Crystals of four elements: elastic constant C33, elastic constant C13 and mean nearest-neighbour distance

Table contents: elastic constant C33, elastic constant C13 and mean nearest-neighbour distance of 14 crystals of four elements, from MACE-MPA-0 calculations performed with MACE.

\begin{tabular}{lrrr}
\hline
crystal & C33 (GPa) & C13 (GPa) & mean nearest-neighbour distance (Å) \\
\hline
MnCu2PbS4 (I-42m) & 55.0 & 51.2 & 2.323 \\
ScAlBN3 (P3m1) & 403.7 & 116.4 & 1.772 \\
SrNiWAs2 (I-4m2) & 91.0 & 55.4 & 2.648 \\
Zn3BiAs2P (P-6m2) & 96.2 & 11.3 & 2.517 \\
HfNbGe2O8 (I-4m2) & 414.1 & 138.8 & 1.826 \\
CaMgNb2P4 (P4/mmm) & 248.7 & 25.5 & 2.607 \\
Fe2Co2NiPd (P4/mmm) & 202.1 & 150.2 & 2.459 \\
TiTaNb2C4 (P4/mmm) & 665.8 & 150.7 & 2.226 \\
Co3PdSi3Ge (R3) & 333.0 & 141.1 & 2.348 \\
K2TaNbO6 (P4/mmm) & 356.3 & 72.2 & 2.185 \\
Zn4CdNiAu2 (R-3m) & 138.4 & 70.7 & 2.610 \\
AlGa2SbP4 (P-4m2) & 84.0 & 53.7 & 2.421 \\
Ag6IClO2 (P4/mmm) & 81.6 & 53.5 & 2.456 \\
TiCuPtMo9 (P4mm) & 277.0 & 178.1 & 2.728 \\
\hline
\end{tabular}

TiCuPtMo9 has the highest elastic constant C13 in the table (178.1 GPa), and Zn3BiAs2P has the lowest elastic constant C13 (11.3 GPa). In most cases the elastic constant C33 is higher where the elastic constant C13 is higher. For SrNiWAs2 and CaMgNb2P4 the trend does not hold: SrNiWAs2 has the higher elastic constant C13 (55.4 GPa, 25.5 GPa for CaMgNb2P4), and its elastic constant C33 of 91.0 GPa is lower than the 248.7 GPa of CaMgNb2P4. The elastic constant C13 averages 30.2 GPa over the 3 entries that contain phosphorus and 107.1 GPa over all other entries. For Fe2Co2NiPd and TiTaNb2C4, elastic constant C13 agrees closely (150.2 GPa against 150.7 GPa), but elastic constant C33 does not (202.1 GPa against 665.8 GPa). It is not established by these calculations that all listed crystals can be synthesised, and some of them exist only as models.